Calculated longitudinal speed of sound, formation energy and transverse speed of sound of crystals that contain silicon

The table lists the longitudinal speed of sound, formation energy and transverse speed of sound of 10 crystals that contain silicon, which we calculate with MACE-MPA-0 in MACE.

| crystal | structure | longitudinal speed of sound (km/s) | formation energy (eV/atom) | transverse speed of sound (km/s) |
|---|---|---|---|---|
| Li2ZrSiO5 | P4/nmm | 7.64 | -2.90 | 4.21 |
| Co8Si7Ge | Cm | 6.65 | -0.49 | 3.57 |
| NbWSi3Ge | Amm2 | 7.03 | -0.34 | 4.20 |
| Mg3ZnSi4N8 | P1 | 9.42 | -1.14 | 5.47 |
| Ni5Ru2Si2Ge2 | P3m1 | 5.19 | -0.27 | 2.19 |
| Al4CoNi3Si4 | P2_1/m | 6.69 | -0.45 | 3.34 |
| Zn3CdSi2Ge2O12 | P1 | 7.54 | -1.83 | 4.20 |
| ZrTaSi2 | R-3m | 5.51 | -0.44 | 3.18 |
| Ni4Si3Ge | P2_1 | 6.19 | -0.46 | 3.27 |
| Ni3RuSi4 | Pm | 6.62 | -0.53 | 3.59 |

Ni5Ru2Si2Ge2 has the highest formation energy in the table, -0.27 eV/atom, and Li2ZrSiO5 has the lowest formation energy, -2.90 eV/atom. Crystals with a higher transverse speed of sound mostly have a lower formation energy.

The tendency does not hold for NbWSi3Ge and Ni4Si3Ge. Although NbWSi3Ge has the higher transverse speed of sound of the two, 4.20 km/s against 3.27 km/s, its formation energy of -0.34 eV/atom is higher than the -0.46 eV/atom of Ni4Si3Ge. The transverse speed of sound of Li2ZrSiO5 is 4.21 km/s and that of Zn3CdSi2Ge2O12 is 4.20 km/s, almost the same, yet the formation energy differs clearly, -2.90 eV/atom against -1.83 eV/atom.